A comparison of surface energy and electron affinity in films with (100) faces

Listed below are the surface energy and electron affinity of 16 films with (100) faces, as obtained from calculations at the r2SCAN+D3(BJ) level with the unnamed code.

| crystal | crystal structure | film | surface energy (J/m²) | electron affinity (eV) |
|---|---|---|---|---|
| ZnCd2Se2S(100) | I-4m2 | 8.4 Å | 0.525 | 4.020 |
| SrO2(100) | Cmcm | 12.9 Å | 0.535 | 1.321 |
| Ag2HgGeSe4(100) | I-42m | 8.8 Å | 0.593 | 5.158 |
| ZnO(100) | P4_2/mnm | 5.5 Å | 0.874 | 3.644 |
| ZrTiO4(100) | Pmma | 7.8 Å | 1.018 | 4.112 |
| Zn2GeSnAs4(100) | I-4 | 14.4 Å | 1.049 | 4.615 |
| BaBiClO2(100) | Cmcm | 8.7 Å | 1.093 | 2.683 |
| TiRuO4(100) | Cmmm | 6.5 Å | 1.149 | 5.719 |
| ScZrTaO6(100) | P4_2nm | 4.8 Å | 1.420 | 3.578 |
| LaScO3(100) | Pnma | 11.5 Å | 1.476 | 1.793 |
| SiC(100) | C2/m | 10.0 Å | 1.574 | 3.357 |
| Sr2HfSnO6(100) | I4/m | 11.3 Å | 1.587 | 2.992 |
| ZrHfO4(100) | Pmmn | 8.9 Å | 1.907 | 1.769 |
| SiGeSnN4(100) | P2_1/m | 14.2 Å | 2.255 | 4.983 |
| GaAlN2(100) | P-4m2 | 14.1 Å | 2.523 | 3.254 |
| Sc4InN5(100) | C2/m | 18.4 Å | 3.831 | 3.265 |

No clear relation between electron affinity and surface energy is apparent in this table. Among the crystals in the table, TiRuO4(100) has the largest electron affinity, at 5.719 eV, and SrO2(100) has the smallest electron affinity, at 1.321 eV. Averaged over the 3 crystals that contain germanium, the electron affinity is 4.919 eV. The remaining crystals average 3.193 eV.